# Calculated Poisson's ratio and elastic constant C44 across crystals that contain cadmium

The values of Poisson's ratio and elastic constant C44 in the table come from PBEsol calculations in VASP on 18 crystals that contain cadmium. We derive the mean atomic mass from the formula, not from the calculations.

| crystal | structure | Poisson's ratio | mean atomic mass (u) | C44 (GPa) |
|---|---|---|---|---|
| CdCu2Pb | Heusler | 0.50 | 111.7 | 0.51 |
| YCdPb | half-Heusler | 0.44 | 136.2 | 7.77 |
| Zn3CdO4 | I-42m | 0.39 | 46.6 | 50.99 |
| Cd3HgS4 | P-4m2 | 0.37 | 83.3 | 25.58 |
| ZnCdSn2O4 | P4/mmm | 0.37 | 59.9 | 34.04 |
| CdCuAgSiSe4 | I-4 | 0.36 | 78.5 | 26.83 |
| ZnCd2Se3 | I-4m2 | 0.35 | 87.9 | 25.57 |
| Zn2Cd2TeS3 | P3m1 | 0.35 | 72.4 | 16.19 |
| Cd4Te3Se | Pm-3m | 0.32 | 113.9 | 17.82 |
| Li2CdSi | Heusler | 0.32 | 38.6 | 54.23 |
| HfCdO3 | R3c | 0.32 | 67.8 | 82.28 |
| Cd3SnTe4 | P4/mmm | 0.31 | 120.8 | 19.57 |
| MnCd2 | P4/mmm | 0.30 | 93.3 | 45.25 |
| Cd2GeSnO6 | R3 | 0.30 | 51.2 | 77.09 |
| Cs2Cd2Br3F3 | R-3m | 0.29 | 78.7 | 18.06 |
| AlGaCdS4 | I-4 | 0.27 | 48.2 | 34.08 |
| GaInCdTe4 | I-4 | 0.26 | 115.3 | 21.60 |
| BaCd2P2 | P-3m1 | 0.25 | 84.8 | 31.26 |

At 82.28 GPa, the elastic constant C44 of HfCdO3 exceeds that of every other crystal here, and at 0.51 GPa, the elastic constant C44 of CdCu2Pb falls below all the rest. Crystals with a higher mean atomic mass mostly have a lower elastic constant C44. An exception is MnCd2, whose mean atomic mass of 93.3 u is higher than that of Zn2Cd2TeS3 (72.4 u), while its elastic constant C44, 45.25 GPa, is higher than that of Zn2Cd2TeS3, 16.19 GPa. For the 4 crystals that contain oxygen, the mean elastic constant C44 is 61.10 GPa, while the remaining crystals average 24.59 GPa.